The elastic constant C11 and density in this table were calculated for 8 crystals that contain gold with PBE. The calculations were run in VASP.

```json
[
  {"crystal": "HfAu (CsCl type)", "C11 (GPa)": 139, "density (g/cm³)": 15.9},
  {"crystal": "ScAuPb2 (Heusler)", "C11 (GPa)": 55, "density (g/cm³)": 11.0},
  {"crystal": "CsRbAu2 (P4/mmm)", "C11 (GPa)": 21, "density (g/cm³)": 6.5},
  {"crystal": "GaAuO2 (P6_3/mmc)", "C11 (GPa)": 223, "density (g/cm³)": 9.9},
  {"crystal": "CsRbAu2 (Heusler)", "C11 (GPa)": 20, "density (g/cm³)": 6.4},
  {"crystal": "CuAuSn2 (P-3m1)", "C11 (GPa)": 101, "density (g/cm³)": 9.6},
  {"crystal": "Nb3Au (Pm-3n)", "C11 (GPa)": 346, "density (g/cm³)": 11.0},
  {"crystal": "RbKAu2 (Heusler)", "C11 (GPa)": 23, "density (g/cm³)": 6.2}
]
```

As a rule, though with some exceptions, the crystals with the higher densities also have the higher elastic constants C11. HfAu goes against this trend. Its density is higher than that of Nb3Au, 15.9 g/cm³ against 11.0 g/cm³. Yet its elastic constant C11 is lower, 139 GPa against 346 GPa. Averaged over the 3 crystals that contain rubidium, the density is 6.4 g/cm³, compared with 11.5 g/cm³ for the rest. Among these crystals, HfAu has the highest density, at 15.9 g/cm³, and RbKAu2 the lowest, at 6.2 g/cm³.

Densities from PBE are usually slightly too low, because the volumes it gives are slightly larger than measured.